### Crystals of four elements: elastic constant C13, elastic constant C12 and elastic constant C11

The table below lists the elastic constant C13, elastic constant C12 and elastic constant C11 of 8 crystals of four elements, all calculated with WC in SIESTA 5.4.2.

```
crystal     structure  C13 (GPa)  C12 (GPa)  C11 (GPa)
KNaHI            P4mm       6.17          6       27.5
LiHgSnSb2       P-4m2      29.35         65       40.4
ZnSnTeSe         P3m1      28.86         26       46.7
SrCaPI         P4/mmm      10.85         35       63.3
SrCaPBr        P4/mmm      10.64         33       69.1
LiAgSnSb2       P-4m2      39.60         41       71.2
SrCaPCl        P4/mmm      11.41         31       72.5
Al2GaInSe6         R3      41.46         56      120.0
```

As a rough rule, crystals with a higher elastic constant C13 here also tend to have a higher elastic constant C12, though not in every case. For ZnSnTeSe and SrCaPI, the elastic constant C13 is 28.86 GPa and 10.85 GPa, and the elastic constant C12 is 26 GPa and 35 GPa. Here the crystal with the higher elastic constant C13 has the lower elastic constant C12, against the tendency. The highest elastic constant C12 in the table belongs to LiHgSnSb2 (65 GPa). The lowest belongs to KNaHI (6 GPa).